Calculated values of minimum direct gaps for a set of crystals of space group R32

This table collects 9 crystals of space group R32. Their minimum direct gaps were calculated with VASP 6.6.1 at the SCAN level. The geometries going into these calculations come from a prior relaxation with r2SCAN. Mean atomic masses are taken from the formulas and are not part of the calculated output.

| crystal | mean atomic mass (u) | minimum direct gap (eV) |
|---|---|---|
| LuYSc2O6 | 44.98 | 4.118 |
| LaYSc2O6 | 41.37 | 4.542 |
| MgHfAl2O6 | 35.28 | 4.341 |
| YSc2AlO6 | 30.18 | 4.093 |
| MgAl2SnO6 | 29.30 | 2.221 |
| MgZrAl2O6 | 26.55 | 4.358 |
| SrAl2B2O7 | 22.93 | 5.198 |
| KBe2BCl2O3 | 20.76 | 6.338 |
| KBe2BO3F2 | 17.10 | 6.907 |

Looking at mean atomic mass and minimum direct gap side by side, most crystals with a higher mean atomic mass show a smaller minimum direct gap. An example that goes the other way: the mean atomic mass of LaYSc2O6 (41.37 u) is higher than that of MgAl2SnO6 (29.30 u), and still LaYSc2O6 has a larger minimum direct gap, 4.542 eV compared with 2.221 eV. The 3 crystals that contain boron have a mean minimum direct gap of 6.148 eV. The others average 3.946 eV.